## Crystals that contain boron compared by effective hole mass, estimated Vickers hardness and heat capacity at 300 K

Below you'll find effective hole mass, estimated Vickers hardness and heat capacity at 300 K for 17 crystals that contain boron. These are calculated values (PBEsol, run in VASP 6.6.1).

| crystal | structure | hole mass (mₑ) | estimated Vickers hardness (GPa) | isobaric heat capacity at 300 K (J/(K·mol of atoms)) |
|---|---|---|---|---|
| AlBP2 | P3m1 | 0.435 | 10.8 | 18.67 |
| AlBP2 | R3m | 0.346 | 10.8 | 18.69 |
| BSb | zinc blende | 0.203 | 13.0 | 18.68 |
| B6Sb5As | Cm | 0.212 | 13.7 | 18.49 |
| InB3P4 | I-42m | 0.253 | 14.2 | 17.89 |
| B4Sb3P | P-43m | 0.354 | 14.5 | 17.93 |
| B2SbAs | R3m | 0.222 | 15.1 | 18.13 |
| Al5BN6 | P31m | 0.699 | 20.3 | 14.54 |
| AlBN2 | Cm | 0.837 | 25.0 | 13.04 |
| GaBN2 | P-4m2 | 0.539 | 27.1 | 14.11 |
| AlB3N4 | Cm | 0.944 | 33.4 | 10.99 |
| B4AsN3 | P-43m | 0.378 | 35.7 | 12.68 |
| GaB3N4 | P-43m | 0.681 | 36.2 | 11.68 |
| AlB3N4 | P-43m | 0.655 | 36.6 | 10.99 |
| B4PN3 | Cm | 0.339 | 38.7 | 11.21 |
| AlB5N6 | P31m | 0.748 | 41.7 | 9.89 |
| BN | zinc blende | 0.517 | 58.8 | 8.12 |

- The highest heat capacity at 300 K here belongs to AlBP2 (R3m), at 18.69 J/(K·mol of atoms). The lowest heat capacity at 300 K belongs to BN, at 8.12 J/(K·mol of atoms).
- The estimated Vickers hardness and the heat capacity at 300 K tend to move in opposite directions here. Where the estimated Vickers hardness is higher, the heat capacity at 300 K is usually lower.
- B2SbAs doesn't fit that tendency. Its estimated Vickers hardness is higher than that of InB3P4 (15.1 GPa against 14.2 GPa), yet its heat capacity at 300 K is higher (18.13 J/(K·mol of atoms) against 17.89 J/(K·mol of atoms)).
- Averaged over the 10 crystals that contain nitrogen, the heat capacity at 300 K is 11.72 J/(K·mol of atoms), compared with 18.35 J/(K·mol of atoms) for the others.